For 7 crystals of the Cu3Au type, elastic constant C12, lattice parameter a and elastic constant C44 were calculated with rev-vdW-DF2, using VASP 6.6.1. The table gives the results.

| crystal | C12 (GPa) | a (Å) | C44 (GPa) |
|---|---|---|---|
| YGa3 | 44 | 4.2507 | 40 |
| LuGa3 | 46 | 4.1812 | 40 |
| LiGa3 | 31 | 4.0496 | 16 |
| Pd3Pt | 188 | 3.9147 | 76 |
| NiPt3 | 207 | 3.8560 | 108 |
| Zn3Mo | 106 | 3.8429 | 97 |
| PtRu3 | 218 | 3.8206 | 237 |

Of all entries, YGa3 shows the largest lattice parameter a (4.2507 Å) and PtRu3 the smallest (3.8206 Å). As a rule, where the elastic constant C44 is higher, the lattice parameter a is smaller. Against the trend, YGa3 has a higher elastic constant C44 than LiGa3, 40 GPa against 16 GPa, and a lattice parameter a that is larger, 4.2507 Å against 4.0496 Å. Split the table into the 3 crystals that contain gallium and the rest. The mean lattice parameter a is 4.1605 Å in the first group and 3.8586 Å in the second.